## Mean nearest-neighbour distance and density of crystals that contain sulfur

This table gives calculated values of the mean nearest-neighbour distance and density for 20 crystals that contain sulfur. The calculations used PET-OMAD-S as implemented in UPET 0.3.1. Mean atomic masses are given for reference. They follow from the chemical formulas and are not results of the calculations.

```
crystal              mean nearest-neighbour distance (Å)  mean atomic mass (u)  density (g/cm³)
KLiS (half-Heusler)                               2.9130                    26             1.70
CaCdS2O8 (Amm2)                                   1.6235                    29             3.85
K2S (Pnma)                                        3.1170                    37             2.04
Na6Sn2S7 (C2/c)                                   2.5650                    40             2.72
RhS2 (Pa-3)                                       2.2792                    56             6.10
Zn6Cd2SeS7 (Cm)                                   2.3513                    58             4.57
CdS2 (Pa-3)                                       2.2808                    59             4.73
WMoS6 (P4/mmm)                                    2.3157                    59             3.93
Zr3HfS8 (C222)                                    2.5127                    59             4.33
MgSn2S3 (Immm)                                    2.6951                    60             4.55
SiPbS4 (I-4)                                      2.1945                    61             3.83
Zr3Hf2S10 (I4/mmm)                                2.6629                    63             5.40
Mg4HgSe4S (R3m)                                   2.5436                    65             4.14
CsS2 (I4/mmm)                                     2.4393                    66             3.26
Sn6SeS5 (Amm2)                                    2.6086                    79             5.62
Ba2SO (P3m1)                                      2.6604                    81             4.06
ZnHgTeS (Pmm2)                                    2.4870                   106             6.70
La2TeS (P4/mmm)                                   3.0744                   109             6.24
Ga2Tl2Te2SeS (Pm)                                 2.6427                   114             7.00
Hg3SeS2 (Cm)                                      2.5571                   124             7.79
```

The largest mean nearest-neighbour distance in the table belongs to K2S (3.1170 Å), the smallest to CaCdS2O8 (1.6235 Å). No consistent pattern links the mean atomic mass to the mean nearest-neighbour distance in these data.

Not all of these crystals have necessarily been made. Such calculations cannot tell which can be, and some exist only on paper.